I calculated the surface energy and mean nearest-neighbour distance of 11 films that contain indium with SevenNet-0, using SevenNet 0.13.0, and put the results in the table below.

```
crystal           crystal structure    film  surface energy (J/m²)  mean nearest-neighbour distance (Å)
GaIn4As5(100)                  Imm2   8.6 Å                  0.402                                2.589
Al2GaInP4(11-20)               P3m1   9.8 Å                  0.618                                2.378
AlInSbAs(11-20)                 R3m   4.3 Å                  0.284                                2.563
YInN2(110)                   P4/mmm   9.6 Å                  0.712                                2.359
Ti2InN3(10-10)                P-3m1   5.3 Å                  1.293                                1.896
InAgSe2(110)                  I-42d   6.4 Å                  0.238                                2.589
AlIn2AsP2(11-20)               P3m1   6.2 Å                  0.557                                2.463
In2TeSe(110)                 P4/mmm  12.2 Å                  0.064                                2.916
InTe(001)                 rock salt   9.4 Å                  0.103                                3.027
In3Sb2As(11-20)                P3m1   9.0 Å                  0.319                                2.755
In2O3(001)                     C2/m  13.2 Å                  0.694                                2.152
```

Ti2InN3(10-10) has the highest surface energy in the table at 1.293 J/m², and In2TeSe(110) has the lowest surface energy at 0.064 J/m². The mean nearest-neighbour distance and the surface energy run against each other fairly well: a larger mean nearest-neighbour distance mostly means a lower surface energy, with some exceptions. One case that doesn't fit is GaIn4As5(100) compared with AlInSbAs(11-20). The mean nearest-neighbour distance of GaIn4As5(100) is 2.589 Å and that of AlInSbAs(11-20) is 2.563 Å, but the surface energy of GaIn4As5(100) (0.402 J/m²) is higher than the 0.284 J/m² of AlInSbAs(11-20).